Notes on defect formation energy and density of states near the Fermi level of oxygen interstitials

This table holds the defect formation energy and density of states near the Fermi level of 9 oxygen interstitials, calculated with PBEsol in VASP 6.6.1.

```
crystal     crystal structure                            defect  defect formation energy (eV)  DOS within 0.4 eV of the Fermi level (states/eV per atom)
CrO2                 P4_2/mnm  O interstitial, cell of 25 atoms                          2.74                                                       0.34
TiTaNbC3                   Pm  O interstitial, cell of 25 atoms                          2.08                                                       0.31
MoSi2                  I4/mmm  O interstitial, cell of 28 atoms                          1.82                                                       0.18
ZrTi4N5                  I4/m  O interstitial, cell of 31 atoms                          1.33                                                       0.38
ZrNbCN                 P4/mmm  O interstitial, cell of 33 atoms                          0.97                                                       0.35
Zr3Hf2MoN6               Amm2  O interstitial, cell of 25 atoms                         -0.72                                                       0.30
ZrSi                     Pnma  O interstitial, cell of 33 atoms                         -2.05                                                       0.35
TiAl8Cu2Rh               P422  O interstitial, cell of 25 atoms                         -4.05                                                       0.42
Zr2N                 P4_2/mnm  O interstitial, cell of 25 atoms                         -4.67                                                       0.49
```

Of all entries, the O interstitial in Zr2N comes out with the highest density of states near the Fermi level (0.49 states/eV per atom). The lowest density of states near the Fermi level is that of the O interstitial in MoSi2, at 0.18 states/eV per atom. As a rule in this table, a higher defect formation energy goes together with a lower density of states near the Fermi level. I note the O interstitial in CrO2 against the O interstitial in MoSi2 as an exception: the defect formation energy is 2.74 eV vs. 1.82 eV, so the defect formation energy of the O interstitial in CrO2 is higher, while its density of states near the Fermi level, 0.34 states/eV per atom, is higher than the 0.18 states/eV per atom I get for the O interstitial in MoSi2. All defects here are neutral. Energies refer to atoms exchanged with the pure elements.